Here we list Young's modulus and formation energy for 17 crystals that contain niobium. The calculations used MACE-MPA-0 and were run in MACE.

| crystal | Young's modulus (GPa) | formation energy (eV/atom) |
|---|---|---|
| TaNb3P4 (Pm) | 109 | -0.45 |
| BaZrNbPbO6 (Pmmm) | 149 | -2.72 |
| Ta2NbC3 (Ima2) | 158 | -0.09 |
| Mg2NbO4 (Imma) | 164 | -2.71 |
| Ta2Nb5P7 (C2/m) | 178 | -0.64 |
| YNbGe2O8 (I-4) | 186 | -2.45 |
| TaNb2Co8Mo (P-4m2) | 209 | -0.13 |
| TaNb5C6 (P-6) | 218 | -0.09 |
| Nb3Mo4 (C2/m) | 230 | -0.10 |
| KBaHfNbO6 (F-43m) | 245 | -3.07 |
| Ta3Nb2VN3 (Cm) | 272 | -0.87 |
| TaNbAl6 (C2/m) | 281 | -0.39 |
| Ta3Nb3As2P4 (Cm) | 296 | -0.80 |
| Nb3WSi8 (Immm) | 322 | -0.45 |
| Ti3Nb2N5 (I4/mmm) | 329 | -1.45 |
| HfTi2Nb3C3N3 (Cm) | 380 | -1.13 |
| Hf2Ti3NbC6 (C2/m) | 458 | -0.86 |

For the 4 crystals that contain oxygen, the formation energy averages -2.74 eV/atom. For the remaining crystals it averages -0.57 eV/atom. The formation energy does not follow the Young's modulus in any clear way in these data.